### Films that contain lanthanum: calculated ionisation energy, band gap and surface energy

Here we compare 6 films that contain lanthanum in terms of their ionisation energy, band gap and surface energy. The values were computed with LDA, using Quantum ESPRESSO.

```
crystal	crystal structure	film	ionisation energy (eV)	band gap (eV)	surface energy (J/m²)
LaYSc2O6(010)	Cm	5.1 Å	4.51	2.701	1.51
La2S3(010)	Pnma	8.2 Å	5.11	1.552	1.07
LaYO3(001)	C2/m	5.7 Å	5.23	3.337	0.90
LaTaO4(001)	P2_1/c	11.4 Å	5.91	3.844	1.15
La2AlGaO6(11-20)	R-3	10.8 Å	6.55	3.338	1.44
RbLaF4(11-20)	R-3m	4.2 Å	7.52	6.061	0.45
```

In this set, no crystal exceeds RbLaF4(11-20) in band gap (6.061 eV), and none falls below La2S3(010) (1.552 eV). There is a general tendency for the band gap to be larger where the ionisation energy is higher. Compare La2S3(010) with LaYSc2O6(010). Although La2S3(010) has the higher ionisation energy (5.11 eV versus 4.51 eV), its band gap of 1.552 eV is smaller than that of LaYSc2O6(010), which is 2.701 eV.